**Calculated mean nearest-neighbour distance, energy above the bulk and band gap of sheets that contain platinum**

Table 1 lists the mean nearest-neighbour distance, energy above the bulk and band gap of 6 sheets that contain platinum, calculated at the rev-vdW-DF2 level with CP2K.

| crystal | form | mean nearest-neighbour distance (Å) | energy above the bulk (J/m²) | band gap (eV) |
|---|---|---|---|---|
| ZrPtP2F2 | 2 layers | 2.1628 | 0.29 | 0.00 |
| PtTe | 2 layers | 2.6561 | 0.61 | 0.00 |
| HfPt3Te4Se4 | single layer | 2.6252 | 0.42 | 0.35 |
| PtSnSe3S | 2 layers | 2.5277 | 0.43 | 0.56 |
| HfPtS4 | single layer | 2.4510 | 0.40 | 0.82 |
| PtSnS4 | single layer | 2.4459 | 0.37 | 1.28 |

- Crystals with a higher energy above the bulk tend to have a larger mean nearest-neighbour distance as well.
- For PtSnSe3S and HfPt3Te4Se4, the trend does not hold: the energy above the bulk is 0.43 J/m² for PtSnSe3S and 0.42 J/m² for HfPt3Te4Se4, whereas the mean nearest-neighbour distance is 2.5277 Å and 2.6252 Å, respectively, so the mean nearest-neighbour distance of PtSnSe3S is smaller.
- Of all entries, PtTe has the largest mean nearest-neighbour distance (2.6561 Å) and ZrPtP2F2 the smallest (2.1628 Å).